Calculated mean nearest-neighbour distance, surface energy, work function and density of states near the Fermi level for films with (100) faces

For 6 films with (100) faces, the mean nearest-neighbour distance, surface energy, work function and density of states near the Fermi level were calculated with PBE using VASP 6.6.1. The values are given below.

| crystal | crystal structure | film | mean nearest-neighbour distance (Å) | surface energy (J/m²) | work function (eV) | DOS within 0.2 eV of the Fermi level (states/eV per atom) |
|---|---|---|---|---|---|---|
| CoPtSiGe(100) | P2_1 | 14.4 Å | 2.3737 | 0.7 | 4.66 | 0.6 |
| Cu2Sb(100) | P4/nmm | 10.1 Å | 2.5674 | 0.8 | 4.53 | 0.3 |
| Zn2Al5(100) | C2/m | 9.4 Å | 2.7380 | 0.8 | 3.98 | 0.4 |
| Ca2MgPdPt(100) | Imm2 | 4.3 Å | 2.7006 | 0.8 | 3.22 | 0.4 |
| PdSn(100) | Pnma | 12.3 Å | 2.7054 | 1.1 | 4.32 | 0.4 |
| Cu2Pt(100) | C2/m | 15.8 Å | 2.5813 | 1.7 | 4.90 | 0.5 |

- Work function and mean nearest-neighbour distance run roughly against each other: the crystals with a larger work function mostly have a smaller mean nearest-neighbour distance.
- An exception is found for Zn2Al5(100) and Ca2MgPdPt(100): Zn2Al5(100) has the larger work function of the two (3.98 eV against 3.22 eV), yet its mean nearest-neighbour distance is larger (2.7380 Å against 2.7006 Å).
- Of all entries, Cu2Pt(100) has the largest work function, at 4.90 eV, while Ca2MgPdPt(100) has the smallest work function, at 3.22 eV.